Comparing work function, band gap and surface energy across films with (11-20) faces

Below are 12 films with (11-20) faces. Their work function, band gap and surface energy come from calculations with PBEsol in Quantum ESPRESSO.

| crystal | crystal structure | film | work function (eV) | band gap (eV) | surface energy (J/m²) |
|---|---|---|---|---|---|
| Zr2AuIrSn2(11-20) | R3m | 6.8 Å | 4.311 | 0.0 | 1.85 |
| Nb2PC(11-20) | P6_3/mmc | 6.5 Å | 4.139 | 0.0 | 2.75 |
| PdS(11-20) | NiAs type | 5.4 Å | 5.216 | 0.0 | 0.62 |
| ScGaIn2N4(11-20) | R-3m | 4.8 Å | 4.279 | 0.0 | 2.08 |
| ZnCoAsBr(11-20) | R3m | 3.5 Å | 4.625 | 0.0 | 0.44 |
| NiCu(11-20) | WC type | 4.9 Å | 4.598 | 0.0 | 2.39 |
| TiWN(11-20) | P3m1 | 4.5 Å | 3.429 | 0.0 | 2.95 |
| HfTiC(11-20) | R3m | 4.7 Å | 3.378 | 0.0 | 3.00 |
| LiNiSO(11-20) | R3m | 4.6 Å | 4.804 | 0.0 | 0.91 |
| NbVCN(11-20) | P3m1 | 4.3 Å | 3.975 | 0.0 | 2.97 |
| Sc2Ni2SnTe(11-20) | R3m | 6.4 Å | 3.944 | 0.0 | 1.48 |
| Ga4C3(11-20) | R-3m | 5.1 Å | 4.428 | 0.0 | 1.58 |

In most cases, a higher surface energy goes with a smaller work function. There may be exceptions. NiCu(11-20) does not fit the trend when compared with Sc2Ni2SnTe(11-20). It has the higher surface energy of the two (2.39 J/m² and 1.48 J/m²). However, its work function is larger (4.598 eV and 3.944 eV). Of all the crystals, HfTiC(11-20) has the highest surface energy (3.00 J/m²). ZnCoAsBr(11-20) has the lowest surface energy (0.44 J/m²).